### Maximum atomic spin moment and mean nearest-neighbour distance for a set of crystals that contain iron

The table lists maximum atomic spin moment and mean nearest-neighbour distance for 12 crystals that contain iron. All values were calculated with rVV10 in the unnamed plane-wave code.

```
crystal            max. spin moment of an atom (μB)  mean nearest-neighbour distance (Å)
MnFePBr (Pmm2)                                2.356                                 2.34
FeClO (Pmmn)                                  3.100                                 2.06
Fe2P2Se3S3 (Cm)                               3.159                                 2.21
Ga2Fe2S5 (P-3m1)                              3.206                                 2.35
FeClO (P2/c)                                  3.323                                 2.06
FePtH4O4 (P2/m)                               3.366                                 1.22
FeNiI4 (P2_1/m)                               3.416                                 2.79
FeCl2 (C2/m)                                  3.421                                 2.48
FeBrCl (P-3m1)                                3.450                                 2.54
CdFeBr4 (C2/m)                                3.471                                 2.69
Mg2FeBr5Cl (P3m1)                             3.474                                 2.64
FeCl2 (CdI2 type)                             3.474                                 2.48
```

With almost equal mean nearest-neighbour distance, 2.34 Å for MnFePBr and 2.35 Å for Ga2Fe2S5, the two still differ clearly in maximum atomic spin moment (2.356 μB and 3.206 μB). Where the mean nearest-neighbour distance is larger, the maximum atomic spin moment is usually larger as well. The trend is not followed by FeNiI4 and FeCl2 (CdI2 type). The mean nearest-neighbour distance of FeNiI4 is larger (2.79 Å, against 2.48 Å for FeCl2 (CdI2 type)), while the maximum atomic spin moment of FeNiI4, at 3.416 μB, is smaller than the 3.474 μB of FeCl2 (CdI2 type).